Results for nickel vacancies: defect formation energy and density of states near the Fermi level

For 11 nickel vacancies, the defect formation energy and density of states near the Fermi level were calculated in Quantum ESPRESSO with PBE, and the table collects the results.

| crystal | crystal structure | defect | defect formation energy (eV) | DOS within 0.4 eV of the Fermi level (states/eV per atom) |
|---|---|---|---|---|
| NiPdGe | P4/nmm | Ni vacancy, cell of 23 atoms | 0.898 | 0.240 |
| CoNiSi4 | P4/mmm | Ni vacancy, cell of 23 atoms | 2.501 | 0.251 |
| CoNi3Si8 | Cmmm | Ni vacancy (site 2 of 2), cell of 23 atoms | 2.412 | 0.269 |
| MnNiSb | half-Heusler | Ni vacancy, cell of 23 atoms | 1.087 | 0.350 |
| Co3NiSi4 | R3 | Ni vacancy, cell of 31 atoms | 1.087 | 0.363 |
| NiAs2 | Pa-3 | Ni vacancy, cell of 23 atoms | 2.015 | 0.431 |
| NiSbTe4 | P2/m | Ni vacancy, cell of 23 atoms | 1.015 | 0.608 |
| FeNiN | P4/mmm | Ni vacancy, cell of 23 atoms | 0.856 | 0.901 |
| CoNiCu | P3m1 | Ni vacancy, cell of 26 atoms | 1.588 | 1.087 |
| Zr2Ni | I4/mcm | Ni vacancy, cell of 23 atoms | 1.925 | 1.208 |
| Ni | fcc | Ni vacancy, cell of 26 atoms | 1.534 | 1.537 |

We saw no clear link between the defect formation energy and the density of states near the Fermi level of these crystals. Taken as a group, the 3 crystals that contain silicon averaged 2.000 eV in defect formation energy, the remaining ones 1.365 eV.

All defects were treated as neutral, with energies referred to exchange of atoms with the pure elements.